Table of surface energy and mean nearest-neighbour distance for films with (001) faces that contain oxygen

Here are surface energy and mean nearest-neighbour distance for 12 films with (001) faces that contain oxygen. The calculations used PET-OMAD-S and were carried out in UPET.

| crystal | crystal structure | film | surface energy (J/m²) | mean nearest-neighbour distance (Å) |
|---|---|---|---|---|
| Li2CO3(001) | C2/c | 11.2 Å | 0.199 | 1.4840 |
| Ba2IrO4(001) | I4/mmm | 6.5 Å | 0.463 | 2.2339 |
| Ba2SnO4(001) | I4/mmm | 13.2 Å | 0.513 | 2.2482 |
| MgO(001) | rock salt | 4.2 Å | 0.994 | 2.1095 |
| MgGeO3(001) | C2/m | 5.7 Å | 1.100 | 1.7884 |
| Al2O3(001) | C2/m | 5.5 Å | 1.117 | 1.7530 |
| ZnGeO3(001) | Pnma | 10.0 Å | 1.287 | 1.9021 |
| Y2HfO5(001) | Cmcm | 16.1 Å | 1.377 | 2.0880 |
| Ta2O5(001) | C2/c | 5.4 Å | 1.638 | 1.8319 |
| WO2(001) | rutile | 6.7 Å | 1.795 | 1.9328 |
| GeO2(001) | I4_1/amd | 4.6 Å | 1.826 | 1.9022 |
| Mg2ZnO3(001) | Immm | 4.5 Å | 2.317 | 2.0699 |

The surface energy does not follow the mean nearest-neighbour distance in any clear way here. The mean nearest-neighbour distance ranges from 1.4840 Å for Li2CO3(001) to 2.2482 Å for Ba2SnO4(001).